For 8 crystals of three elements, the table gives the effective electron mass, effective hole mass and band gap as calculated in VASP at the mBJ level. The crystal structures were relaxed with HSE06 before these calculations.

<table>
<tr><th>crystal</th><th>structure</th><th>electron mass (mₑ)</th><th>hole mass (mₑ)</th><th>band gap (eV)</th></tr>
<tr><td>CaSn2O5</td><td>C2/c</td><td>0.4</td><td>2.59</td><td>3.4</td></tr>
<tr><td>KTlO</td><td>C2/m</td><td>0.5</td><td>1.71</td><td>2.2</td></tr>
<tr><td>Na3AsSe4</td><td>I-43m</td><td>0.6</td><td>0.98</td><td>1.6</td></tr>
<tr><td>Al5Sb3Te3</td><td>Pmm2</td><td>0.2</td><td>0.82</td><td>1.2</td></tr>
<tr><td>ScAuO2</td><td>R-3m</td><td>0.7</td><td>0.49</td><td>2.4</td></tr>
<tr><td>AlAgTe2</td><td>I-42d</td><td>0.2</td><td>0.46</td><td>2.0</td></tr>
<tr><td>Ga2GeS</td><td>I-42d</td><td>0.1</td><td>0.39</td><td>1.5</td></tr>
<tr><td>B2SbAs</td><td>P-4m2</td><td>0.4</td><td>0.26</td><td>1.0</td></tr>
</table>

There is a tendency for the effective hole mass to be larger when the band gap is larger. The tendency does not hold for ScAuO2 and Na3AsSe4. Although ScAuO2 has a larger band gap (2.4 eV against 1.6 eV), its effective hole mass of 0.49 mₑ is smaller than the 0.98 mₑ of Na3AsSe4. The same happens with AlAgTe2 and Al5Sb3Te3: AlAgTe2 has the larger band gap, 2.0 eV versus 1.2 eV, while its effective hole mass, 0.46 mₑ, is smaller than that of Al5Sb3Te3, 0.82 mₑ. Of all entries, CaSn2O5 has the largest band gap (3.4 eV) and B2SbAs the smallest band gap (1.0 eV). Averaged over the 3 crystals that contain oxygen, the band gap is 2.7 eV. For the rest it is 1.5 eV.